The band gap and ionisation energy of 11 films that contain selenium are listed below. They were computed with SIESTA 5.4.2, using PBE. These calculations start from structures relaxed with PBEsol.

```
crystal            crystal structure   film  band gap (eV)  ionisation energy (eV)
Pb2TeSe(010)                  Pmc2_1  7.5 Å          1.088                   3.737
Pb4Se3S(110)                  P4/mmm  6.0 Å          1.390                   4.351
Ge4Te2SeS(010)                    Cm  8.0 Å          0.662                   4.631
InAuSe2(11-20)                   R3m  6.5 Å          0.358                   4.748
Bi2SeO2(101)                  I4/mmm  3.7 Å          1.658                   4.965
CdCu2GeSe4(100)                I-42m  5.7 Å          0.792                   5.047
InCuSe2(110)                   I-42d  8.2 Å          0.823                   5.058
Cd5TeSe2S2(100)                I-4m2  4.3 Å          1.855                   5.364
Zn5TeSe2S2(11-20)                R3m  4.0 Å          3.241                   5.661
ZnHgSe2(11-20)                  P3m1  6.2 Å          1.829                   5.715
Zn3Hg2SeS4(11-20)                R3m  7.9 Å          1.938                   5.964
```

The table shows a link between the two properties. A larger band gap mostly comes with a higher ionisation energy. The tendency fails for Pb2TeSe(010) and InAuSe2(11-20). Of the two, Pb2TeSe(010) has the larger band gap, with 1.088 eV against 0.358 eV. But the ionisation energy of Pb2TeSe(010) is lower: 3.737 eV against 4.748 eV. The band gap ranges from 0.358 eV for InAuSe2(11-20) to 3.241 eV for Zn5TeSe2S2(11-20).